## Crystals that contain aluminium: formation energy, band gap and mean nearest-neighbour distance

For 13 crystals that contain aluminium, the formation energy, band gap and mean nearest-neighbour distance are given in the following table. The values were obtained from calculations with r2SCAN in VASP.

| crystal | formation energy (eV/atom) | band gap (eV) | mean nearest-neighbour distance (Å) |
|---|---|---|---|
| RbAlF4 (Pmmn) | -3.679 | 8.2 | 1.97 |
| ScTa2AlO8 (P2) | -3.352 | 4.0 | 1.93 |
| AlH3 (Fd-3m) | -0.063 | 3.9 | 1.71 |
| AlIn3P2O10 (P1) | -2.270 | 3.0 | 1.69 |
| AlInO3 (Imma) | -2.534 | 2.5 | 1.94 |
| Al3Ga3AsP5 (Cm) | -0.616 | 1.8 | 2.37 |
| Al2BAs3 (Imm2) | -0.316 | 1.1 | 2.22 |
| CaAlIn (P-4m2) | -0.391 | 0.0 | 3.01 |
| Cr5AlSi4 (P4/mmm) | -0.023 | 0.0 | 2.50 |
| Al2CuIr (P4mm) | -0.467 | 0.0 | 2.51 |
| NaAlGa3 (P6/mmm) | -0.027 | 0.0 | 2.80 |
| Al3In2As3N2 (R3m) | -0.338 | 0.0 | 2.24 |
| AlPd6BBi (P-6) | -0.393 | 0.0 | 2.42 |

For CaAlIn, the mean nearest-neighbour distance is largest in the table, at 3.01 Å. For AlIn3P2O10, it is smallest, at 1.69 Å. In general, the mean nearest-neighbour distance tends to be smaller where the band gap is larger. This is a tendency, not a strict rule. The trend does not hold everywhere. Compared with AlIn3P2O10, RbAlF4 has a larger band gap (8.2 eV against 3.0 eV), but its mean nearest-neighbour distance is larger (1.97 Å against 1.69 Å).